Below are calculated values for 17 crystals that contain sulfur. The table gives the elastic constant C44, elastic constant C11, volume per atom and elastic constant C12, computed with PET-MAD-S 1.6 in UPET.

```
crystal	C44 (GPa)	C11 (GPa)	volume per atom (Å³)	C12 (GPa)
K4Cd2CS2 (P4/mmm)	4	31.82	26.86	16.50
Hg3TeSeS (P3m1)	11	65.88	30.38	33.61
Cd4SeS3 (P3m1)	13	79.09	26.17	50.30
Li3SI (R3)	13	43.73	21.23	13.64
W3MoS12 (P4/mmm)	14	240.32	25.34	52.88
Mg2TeS (P3m1)	14	67.76	27.78	33.97
Mg3Hg2SeS4 (R3m)	16	75.66	24.74	45.37
Zn2CdHgS4 (P3m1)	17	89.22	22.54	49.52
KMg2GaS4 (I-42m)	22	99.10	23.39	41.97
Zn6TeSe3S2 (P3m1)	25	102.52	22.60	44.59
Cd2SeS (R-3m)	34	115.38	21.52	51.26
CdPb2S3 (P-3m1)	36	89.99	24.40	47.38
GaS (rock salt)	37	128.75	17.56	53.70
GaCuSeS (P-4)	43	95.58	20.19	57.88
Mg3Se2S (P-3m1)	47	134.81	19.56	37.63
RuS2 (Pa-3)	92	374.51	14.99	61.07
HfS (WC type)	140	246.21	17.07	76.26
```

Hg3TeSeS has the largest volume per atom in the table, 30.38 Å³. RuS2 has the smallest, 14.99 Å³. Crystals with a larger volume per atom mostly have a lower elastic constant C44.

Compare CdPb2S3 with Li3SI. The volume per atom is 24.40 Å³ for CdPb2S3 and 21.23 Å³ for Li3SI. The elastic constant C44 is 36 GPa for CdPb2S3 and 13 GPa for Li3SI, so it is higher for the crystal with the larger volume per atom. The 3 crystals that contain tellurium have a mean volume per atom of 26.92 Å³. The others have a mean of 21.83 Å³.